The numbers below are calculated, not measured: band gaps for 19 crystals that contain sulfur, obtained with GLLB-SC in GPAW 26.7.0. The crystal structures were relaxed beforehand with PBE+D3(BJ), not with the method used for these values. The mean atomic mass is listed for reference. It is fixed by the composition, not computed.

| crystal | band gap (eV) | mean atomic mass (u) |
|---|---|---|
| As2S3 (P-1) | 2.65 | 49.20 |
| Ga4SeS3 (P-6m2) | 2.25 | 56.76 |
| ZrHfS6 (Pm) | 2.02 | 57.76 |
| WMo3S8 (P6_3/mmc) | 1.21 | 60.68 |
| SnS2 (P6_3mc) | 2.12 | 60.94 |
| Ga2SeS (R3m) | 1.98 | 62.62 |
| HfSn2S6 (P-3m1) | 2.05 | 67.59 |
| WMoS4 (C2/m) | 1.27 | 68.01 |
| Ga8Se7S (Cm) | 1.59 | 71.42 |
| Ga8Se7S (P3m1) | 1.56 | 71.42 |
| ZrHfSn2Se2S6 (P3m1) | 1.16 | 71.45 |
| Sb4SeS5 (Cm) | 0.48 | 72.63 |
| InS (P6_3/mmc) | 1.66 | 73.44 |
| W3MoS8 (R3m) | 1.33 | 75.33 |
| WMoSeS3 (Cm) | 1.30 | 75.82 |
| Mo2Se3S (P2_1/m) | 1.11 | 76.81 |
| W3TeS5 (Cm) | 1.32 | 93.27 |
| HfSeS (P2/m) | 1.12 | 96.51 |
| Bi4Sb4Te3Se3S6 (Pm) | 0.60 | 106.75 |

Looking down the columns, crystals with a higher mean atomic mass usually show a smaller band gap. For InS and WMo3S8, the mean atomic mass is 73.44 u and 60.68 u, and the band gap is 1.66 eV and 1.21 eV. Here the crystal with the higher mean atomic mass has the larger band gap, against the tendency. Compare Ga8Se7S (Cm) and Sb4SeS5. Their mean atomic mass is almost equal, 71.42 u and 72.63 u, while the band gap is 1.59 eV for Ga8Se7S (Cm) and 0.48 eV for Sb4SeS5.